### Calculated volume per atom, lattice parameter c, density and band gap of crystals of space group R3m that contain arsenic

Listed below are 6 crystals of space group R3m that contain arsenic with their volume per atom, lattice parameter c, density and band gap, calculated in Quantum ESPRESSO at the rev-vdW-DF2 level.

```
crystal,volume per atom (Å³),c (Å),density (g/cm³),band gap (eV)
SiPbAsP,23.540,27.611,6.017,0.000
SiSnAsP,22.788,27.393,4.603,0.000
SiPbSbAs,33.574,27.261,5.341,0.165
SrPbAsI,34.609,24.489,5.957,1.396
Ga2AsBr,28.282,24.070,4.319,1.169
BAsN2,12.270,23.392,3.849,1.349
```

As a tendency, the crystals with the larger band gaps have the smaller lattice parameters c. Compared with Ga2AsBr, SrPbAsI has a larger band gap (1.396 eV against 1.169 eV) but a lattice parameter c that is larger (24.489 Å against 24.070 Å). This pair runs against the tendency. Splitting the table gives 3 crystals that contain silicon, with a mean band gap of 0.055 eV. The other crystals average 1.305 eV.